# Mean nearest-neighbour distance and surface energy of films with (110) faces

For 17 films with (110) faces, the mean nearest-neighbour distance and surface energy were calculated with CHGNet 0.3.0 using the chgnet package. The results are given in the table.

| crystal | crystal structure | film | mean nearest-neighbour distance (Å) | surface energy (J/m²) |
|---|---|---|---|---|
| CuInS2(110) | I-42d | 7.9 Å | 2.310 | 0.205 |
| PbSe(110) | rock salt | 6.6 Å | 3.012 | 0.205 |
| PbS(110) | rock salt | 6.4 Å | 2.892 | 0.227 |
| CaHg(110) | CsCl type | 13.1 Å | 3.259 | 0.330 |
| MnPtSb(110) | half-Heusler | 4.4 Å | 2.653 | 0.546 |
| SiGeO4(110) | I4_1md | 6.5 Å | 1.778 | 0.678 |
| MnRh2Ge(110) | Heusler | 8.5 Å | 2.550 | 0.791 |
| ZnBeO2(110) | I-42d | 4.5 Å | 1.655 | 0.834 |
| Fe3Sn(110) | Fm-3m | 6.3 Å | 2.558 | 0.836 |
| SnO2(110) | I4_1/amd | 5.7 Å | 2.003 | 0.942 |
| ZrNiSn(110) | half-Heusler | 10.7 Å | 2.608 | 1.022 |
| TiTaCoRu(110) | P4mm | 8.6 Å | 2.476 | 1.114 |
| Al2O3(110) | C2/m | 5.7 Å | 1.784 | 1.158 |
| V2ZnAl(110) | P4/mmm | 7.3 Å | 2.528 | 1.189 |
| ScN(110) | rock salt | 6.4 Å | 2.096 | 1.461 |
| Hf(110) | fcc | 18.7 Å | 3.083 | 1.510 |
| Co(110) | fcc | 10.0 Å | 2.396 | 1.700 |

With surface energy values of 0.834 J/m² and 0.836 J/m², ZnBeO2(110) and Fe3Sn(110) are nearly identical in this respect, yet their mean nearest-neighbour distance values, 1.655 Å and 2.558 Å, differ clearly. The data give no indication of a systematic dependence of the mean nearest-neighbour distance on the surface energy.